The table lists the transverse speed of sound and effective electron mass of 13 crystals of space group P-43m, calculated with PBEsol in VASP 6.6.1.

```json
[
  {"crystal": "Mg3Ag2Se4", "transverse speed of sound (km/s)": 1.6, "electron mass (mₑ)": 0.080},
  {"crystal": "CuAg3Br4", "transverse speed of sound (km/s)": 1.0, "electron mass (mₑ)": 0.134},
  {"crystal": "CuAg3I4", "transverse speed of sound (km/s)": 1.2, "electron mass (mₑ)": 0.146},
  {"crystal": "Cu4I3Cl", "transverse speed of sound (km/s)": 1.6, "electron mass (mₑ)": 0.162},
  {"crystal": "Mg4TeSe3", "transverse speed of sound (km/s)": 2.0, "electron mass (mₑ)": 0.210},
  {"crystal": "Tl4SnS4", "transverse speed of sound (km/s)": 0.8, "electron mass (mₑ)": 0.369},
  {"crystal": "Li4AlGa3C4", "transverse speed of sound (km/s)": 5.4, "electron mass (mₑ)": 0.372},
  {"crystal": "MgBe3Te4", "transverse speed of sound (km/s)": 2.4, "electron mass (mₑ)": 0.413},
  {"crystal": "Ti4PdPt3Ge4", "transverse speed of sound (km/s)": 2.6, "electron mass (mₑ)": 0.542},
  {"crystal": "Hf3TiNi4Si4", "transverse speed of sound (km/s)": 3.4, "electron mass (mₑ)": 0.647},
  {"crystal": "HfTi3Ni4Si4", "transverse speed of sound (km/s)": 3.9, "electron mass (mₑ)": 0.774},
  {"crystal": "Nb4Co4SnPb3", "transverse speed of sound (km/s)": 2.6, "electron mass (mₑ)": 1.334},
  {"crystal": "Zr3GeO8", "transverse speed of sound (km/s)": 4.0, "electron mass (mₑ)": 2.053}
]
```

For most pairs of crystals in the table, the one with the larger effective electron mass also has the higher transverse speed of sound. An exception is Nb4Co4SnPb3: its effective electron mass is larger than that of Li4AlGa3C4 (1.334 mₑ against 0.372 mₑ), yet its transverse speed of sound is lower (2.6 km/s against 5.4 km/s).

With 5.4 km/s, the transverse speed of sound of Li4AlGa3C4 is the highest in the set. With 0.8 km/s, that of Tl4SnS4 is the lowest. With effective electron mass values of 0.369 mₑ and 0.372 mₑ, Tl4SnS4 and Li4AlGa3C4 are nearly identical in this respect, yet their transverse speed of sound values, 0.8 km/s and 5.4 km/s, differ clearly. Averaged over the 3 crystals that contain copper, the transverse speed of sound is 1.3 km/s, while the other crystals give a mean of 2.9 km/s.